## Distance to the site's neighbours and change in volume per atom of point defects in crystals that contain iridium

Calculated values of the distance to the site's neighbours and change in volume per atom for 10 point defects in crystals that contain iridium are summarized below. The calculations used LDA as implemented in VASP.

| crystal | crystal structure | defect | mean distance to neighbours (Å) | change in volume (%) |
|---|---|---|---|---|
| IrO2 | Pa-3 | 25% Al | 1.92 | -3.58 |
| Ir3RuO8 | C2/m | 12.5% N | 1.92 | 0.06 |
| LiBeCuIr | F-43m | 25% Ni | 2.34 | -1.55 |
| Cr3Fe3Ir2 | P-6m2 | Ni-doped, cell of 24 atoms | 2.52 | 0.08 |
| MgAl2Ir | Heusler | Cu-doped, cell of 32 atoms | 2.54 | -0.98 |
| Cr3Co3Ir2 | P-6m2 | Mo-doped, cell of 24 atoms | 2.56 | 2.21 |
| Al8Co3Ir5 | Amm2 | 20% Pd | 2.58 | 0.54 |
| InIrBi | half-Heusler | Sb-doped, cell of 24 atoms | 2.70 | -0.74 |
| Pt3IrMo4 | Pmm2 | 12.5% Ta | 2.76 | 0.89 |
| Ti2PtIrSi4 | Pm | 25% Hf, +1.5% biaxial strain in the (100) plane | 2.82 | 1.63 |

The distance to the site's neighbours and the change in volume per atom broadly rise together: a larger distance to the site's neighbours usually goes with a larger change in volume per atom. Compared with Ir3RuO8 with 12.5% N, Cu-doped MgAl2Ir has a larger distance to the site's neighbours (2.54 Å versus 1.92 Å) but a change in volume per atom that is smaller (-0.98 % versus 0.06 %), contrary to the general tendency.

With almost equal distances to the site's neighbours (2.54 Å for Cu-doped MgAl2Ir, 2.56 Å for Mo-doped Cr3Co3Ir2), the two crystals still differ distinctly in change in volume per atom: -0.98 % against 2.21 %. The change in volume per atom ranges from -3.58 % for IrO2 with 25% Al to 2.21 % for Mo-doped Cr3Co3Ir2.